Density, elastic constant C12 and volume per atom of crystals of two elements

Here we look at 10 crystals of two elements. For each one, the density, elastic constant C12 and volume per atom were calculated with rVV10, using the unnamed code.

```json
[
  {"crystal": "YCu (CsCl type)", "density (g/cm³)": 5.982, "C12 (GPa)": 51, "volume per atom (Å³)": 21.2},
  {"crystal": "SnI2 (R-3m)", "density (g/cm³)": 4.951, "C12 (GPa)": 12, "volume per atom (Å³)": 41.6},
  {"crystal": "PdS2 (Pa-3)", "density (g/cm³)": 5.203, "C12 (GPa)": 96, "volume per atom (Å³)": 18.1},
  {"crystal": "CdI2 (R-3m)", "density (g/cm³)": 5.547, "C12 (GPa)": 17, "volume per atom (Å³)": 36.5},
  {"crystal": "SiO2 (CdI2 type)", "density (g/cm³)": 3.432, "C12 (GPa)": 116, "volume per atom (Å³)": 9.7},
  {"crystal": "BN (P-6m2)", "density (g/cm³)": 2.268, "C12 (GPa)": 191, "volume per atom (Å³)": 9.1},
  {"crystal": "MnCl2 (R-3m)", "density (g/cm³)": 3.070, "C12 (GPa)": 23, "volume per atom (Å³)": 22.7},
  {"crystal": "WS2 (R3m)", "density (g/cm³)": 7.391, "C12 (GPa)": 54, "volume per atom (Å³)": 18.6},
  {"crystal": "GeI2 (R-3m)", "density (g/cm³)": 4.915, "C12 (GPa)": 13, "volume per atom (Å³)": 36.8},
  {"crystal": "ThC (rock salt)", "density (g/cm³)": 10.335, "C12 (GPa)": 90, "volume per atom (Å³)": 19.6}
]
```

Of the crystals in the table, BN has the highest elastic constant C12, at 191 GPa, and SnI2 has the lowest, at 12 GPa. The elastic constant C12 and the volume per atom tend to move in opposite directions in this table, although not without exception. Compared with WS2, ThC has the higher elastic constant C12 (90 GPa against 54 GPa), yet its volume per atom of 19.6 Å³ is larger than the 18.6 Å³ of WS2.